Computed elastic constant C12, mean nearest-neighbour distance and elastic constant C13: crystals of space group I4/mmm

We calculated the elastic constant C12, mean nearest-neighbour distance and elastic constant C13 for 7 crystals of space group I4/mmm and collected the results in the table below. The method was PBEsol, and the program was Quantum ESPRESSO.

```
crystal   C12 (GPa)  mean nearest-neighbour distance (Å)  C13 (GPa)
AlO             212                                 1.93      62.76
Li2As2C          11                                 2.12      14.87
InO             104                                 2.19      56.63
Sr2HgN2          33                                 2.22      36.31
CaNi2As2         38                                 2.50      73.22
AgAuSn           97                                 2.76      86.54
Nb7Mo           208                                 2.81     146.37
```

- The largest mean nearest-neighbour distance in the table belonged to Nb7Mo, with 2.81 Å, and the smallest to AlO, with 1.93 Å.
- The elastic constant C13 and the mean nearest-neighbour distance tended to move together. Crystals whose elastic constant C13 was higher mostly had a mean nearest-neighbour distance that was larger.
- Not all crystals followed this. Compared with Sr2HgN2, AlO had a higher elastic constant C13, 62.76 GPa against 36.31 GPa, and still a smaller mean nearest-neighbour distance, 1.93 Å against 2.22 Å.